### Films with (11-20) faces: electron affinity and surface energy

The table below lists the electron affinity and surface energy of 14 films with (11-20) faces, calculated with PBE in SIESTA.

```
crystal,crystal structure,film,electron affinity (eV),surface energy (J/m²)
NaYO2(11-20),R-3m,5.1 Å,1.5,1.60
NaBeAs(11-20),P6_3/mmc,9.6 Å,2.9,0.99
Al2AsP(11-20),R3m,6.0 Å,5.0,0.88
SnGeSiC(11-20),P3m1,7.5 Å,4.3,0.82
GaAlP2(11-20),P3m1,5.8 Å,4.5,0.81
Mg4CdS5(11-20),R3m,6.1 Å,3.0,0.61
BeSe(11-20),wurtzite,14.6 Å,2.7,0.59
Si2GeC(11-20),R3m,3.4 Å,4.1,0.50
Ga2SbP(11-20),P3m1,8.3 Å,3.7,0.36
SnPbTe3(11-20),R3m,6.5 Å,4.3,0.30
MgZnTe2(11-20),P3m1,8.9 Å,3.1,0.27
NaSbSeS(11-20),R3m,8.1 Å,2.9,0.27
GaInSbP(11-20),P3m1,4.3 Å,3.6,0.23
Hg5Te2Se2S(11-20),R3m,4.5 Å,3.6,0.18
```

NaYO2(11-20) has the highest surface energy in the table, 1.60 J/m², and Hg5Te2Se2S(11-20) the lowest, 0.18 J/m². No clear tendency links the surface energy to the electron affinity in this table. Splitting the table helps here: 3 crystals contain sodium, with a mean surface energy of 0.95 J/m², while the other crystals average 0.50 J/m².